The following table contains calculated values of band gap and electron affinity for 10 films that contain aluminium. The calculations were carried out in VASP with PBEsol.

```
crystal,crystal structure,film,band gap (eV),electron affinity (eV)
Al4InP5(11-20),R3m,5.9 Å,0.4,5.1
AlGa4As5(11-20),R3m,4.0 Å,1.6,3.7
Y2AlInN4(11-20),P3m1,9.0 Å,1.1,2.7
Al2Ga3AsP4(010),Cm,5.8 Å,0.3,5.1
AlAgS2(110),I-42d,4.0 Å,2.7,3.6
NbAlO4(010),Pnc2,11.5 Å,3.0,4.3
Sc2AlN3(10-10),P-3m1,8.0 Å,0.8,3.2
YAlO3(11-20),–,"8 Å, O at the surface",4.0,2.5
InAlSb2(11-20),P3m1,6.7 Å,0.5,4.5
Al4Sb2AsP(010),Cm,6.2 Å,0.0,5.1
```

When the crystals are compared in pairs, the one with the larger electron affinity usually has the smaller band gap. An exception to this tendency is formed by NbAlO4(010) and Y2AlInN4(11-20). The electron affinity of NbAlO4(010) is larger (4.3 eV against 2.7 eV), yet its band gap (3.0 eV) is larger than that of Y2AlInN4(11-20) (1.1 eV). A mean electron affinity of 5.1 eV is found for the 3 crystals that contain phosphorus, and one of 3.5 eV for all the others.